Listed below are the calculated maximum gap near the Fermi level, maximum atomic spin moment, change in volume per atom and distance to the site's neighbours of 10 phosphorus-doped crystals that contain sulfur. All values come from PBEsol calculations carried out in VASP.

```
crystal    crystal structure                                                             defect  max. gap near the Fermi level (eV)  max. spin moment of an atom (μB)  change in volume (%)  mean distance to neighbours (Å)
K2S             antifluorite                                          P-doped, cell of 24 atoms                                1.46                              0.32                  1.71                           3.2605
RbYSO                   Pmm2                                          P-doped, cell of 32 atoms                                0.55                              0.30                  0.50                           2.6970
Mg3SeS2                 P3m1                                          P-doped, cell of 24 atoms                                2.19                              0.29                  1.00                           2.5342
Cs6ZnSnS6                 Cm                                          P-doped, cell of 28 atoms                                1.53                              0.29                  0.24                           2.4487
BaS                rock salt                                          P-doped, cell of 32 atoms                                1.31                              0.29                  0.40                           3.2182
Mg2ZnCdS4                 Pm                                          P-doped, cell of 32 atoms                                1.61                              0.27                  0.56                           2.4789
Mg2SeS                 P-4m2                                          P-doped, cell of 32 atoms                                2.04                              0.27                 -0.21                           2.5188
MgCd2S3                 P3m1                                          P-doped, cell of 24 atoms                                1.26                              0.25                  0.70                           2.5167
MgCdSeS                  R3m                                          P-doped, cell of 28 atoms                                1.19                              0.25                  0.40                           2.5277
NaS                 P6_3/mmc  P-doped, +1% biaxial strain in the (0001) plane, cell of 32 atoms                                0.66                              0.24                  0.23                           2.1467
```

On the whole, a larger distance to the site's neighbours goes together with a larger maximum atomic spin moment in this table. One exception concerns P-doped MgCdSeS and P-doped Cs6ZnSnS6. The distance to the site's neighbours is larger for P-doped MgCdSeS (2.5277 Å) than for P-doped Cs6ZnSnS6 (2.4487 Å), while the maximum atomic spin moment of P-doped MgCdSeS, at 0.25 μB, is smaller than that of P-doped Cs6ZnSnS6, at 0.29 μB. The distance to the site's neighbours ranges from 2.1467 Å for P-doped NaS to 3.2605 Å for P-doped K2S.